The table lists the volume per atom and band gap of 12 crystals of space group R3m, calculated with mBEEF in VASP. Mean atomic masses follow directly from the formulas and are not calculation results.

| crystal | volume per atom (Å³) | mean atomic mass (u) | band gap (eV) |
|---|---|---|---|
| AlGaBi2 | 32.12 | 128.7 | 0.0 |
| Mg2AuN | 14.07 | 64.9 | 0.0 |
| Si7Sn | 21.57 | 39.4 | 0.3 |
| GeTe | 26.76 | 100.1 | 0.4 |
| Sn4Se7S | 27.16 | 88.3 | 0.9 |
| ZnCdSe2 | 26.25 | 83.9 | 1.4 |
| ScGaIn2N4 | 11.55 | 50.0 | 1.6 |
| GaAlP2 | 20.42 | 39.7 | 2.1 |
| ZnAlPS | 20.17 | 38.8 | 2.9 |
| KNaNb2O6 | 12.92 | 34.4 | 3.3 |
| KNbO3 | 13.37 | 36.0 | 3.3 |
| MgTe | 33.75 | 76.0 | 3.4 |

ScGaIn2N4 sits at the bottom of the volume per atom range with 11.55 Å³, and MgTe at the top with 33.75 Å³. The mean atomic mass is usually higher where the volume per atom is larger.

The trend does not hold for Si7Sn and Mg2AuN, among others: Si7Sn has the larger volume per atom of the two (21.57 Å³ against 14.07 Å³) but a lower mean atomic mass (39.4 u against 64.9 u). ZnAlPS and ScGaIn2N4 likewise deviate from the trend. With 20.17 Å³, the volume per atom of ZnAlPS is larger than the 11.55 Å³ of ScGaIn2N4, but the mean atomic mass of ZnAlPS is lower: 38.8 u against 50.0 u.